Each row of the table is one of 6 films that contain molybdenum, and the columns give its work function and maximum atomic spin moment. The numbers were calculated in VASP with r2SCAN. Before these calculations, all structures had been relaxed with PBE.

```
crystal       crystal structure                     film  work function (eV)  max. spin moment of an atom (μB)
NiMoSi(110)        half-Heusler                    5.9 Å                4.44                             0.001
CoMoSi(110)        half-Heusler                    9.8 Å                4.73                             0.258
Cs2Mo(001)                 Pnma                    6.3 Å                1.82                             3.998
FeMo(110)                     –   9 Å, Fe at the surface                4.27                             2.979
MoGeO4(010)                Cmmm                    6.7 Å                5.50                             1.516
MnNi2Mo(001)                  –  11 Å, Mn at the surface                3.88                             4.093
```

The largest maximum atomic spin moment here is that of MnNi2Mo(001), 4.093 μB, and the smallest is that of NiMoSi(110), 0.001 μB. The work function and the maximum atomic spin moment mostly move in opposite directions: a larger work function usually comes with a smaller maximum atomic spin moment. Compare MoGeO4(010) with NiMoSi(110). Although MoGeO4(010) has the larger work function (5.50 eV, against 4.44 eV), its maximum atomic spin moment of 1.516 μB is larger than the 0.001 μB of NiMoSi(110).